The band gap, density and mean nearest-neighbour distance of the 6 crystals that contain oxygen in the following table are calculated values, obtained with rSCAN as implemented in VASP 6.6.1. The mean atomic mass listed in the table is not a result of the calculations but follows directly from the chemical formula.

```
crystal     structure  mean atomic mass (u)  band gap (eV)  density (g/cm³)  mean nearest-neighbour distance (Å)
BaSrZr2O6      P4/mmm                 50.34            3.8              5.8                                 2.26
Ba3Zr2SnO9      P-3m1                 57.14            4.4              6.5                                 2.25
ZrHf2Pb3O9     P4/mmm                 80.92            2.9              9.6                                 2.22
Sr2HfNbO6      P4/mmm                 54.26            0.0              6.6                                 2.21
TiO         rock salt                 31.93            0.0              5.5                                 2.13
VSnO4            Pnc2                 38.94            0.2              6.0                                 1.90
```

In general, a larger mean nearest-neighbour distance goes along with a larger band gap in this set. Sr2HfNbO6 and VSnO4 go against this: Sr2HfNbO6 has the larger mean nearest-neighbour distance of the two (2.21 Å against 1.90 Å), yet its band gap is smaller (0.0 eV against 0.2 eV). The 3 crystals that contain zirconium have a mean band gap of 3.7 eV, while the remaining ones average 0.1 eV.